This table gives bulk modulus, volume per atom and shear modulus for 8 crystals that contain tantalum. None of these values are measured. They come from PET-OMat-S calculations carried out in UPET 0.3.1. The mean atomic mass is included for reference. It is fixed by the formula, not computed.

```
crystal        structure  bulk modulus (GPa)  mean atomic mass (u)  volume per atom (Å³)  shear modulus (GPa)
Ta2NbC3            P-3m1               304.3                    82                  11.3                174.1
Ta2NbC3            P-62c               251.7                    82                  12.3                121.4
Ta3Si4Ge2           C222               170.1                    89                  15.3                117.0
TaSi5SnC5             P3               166.6                    42                  12.4                 97.1
TaC             P6_3/mmc               241.4                    96                  13.2                 69.4
Ta5W3               Cmm2               218.0                   182                  17.4                 60.0
Ti2TaNbSi2Ge2       Pmm2               143.1                    71                  16.0                 43.3
TaNbSe8             P422                50.7                    91                  22.9                 33.4
```

Crystals with a larger volume per atom mostly have a lower shear modulus, though this is a tendency and not a strict rule. The trend does not hold for Ta3Si4Ge2 and TaSi5SnC5. The volume per atom is 15.3 Å³ for Ta3Si4Ge2 and 12.4 Å³ for TaSi5SnC5, while the shear modulus is 117.0 GPa and 97.1 GPa respectively, so the shear modulus of Ta3Si4Ge2 is higher. The 4 crystals that contain carbon have a mean volume per atom of 12.3 Å³, compared with 17.9 Å³ for the others.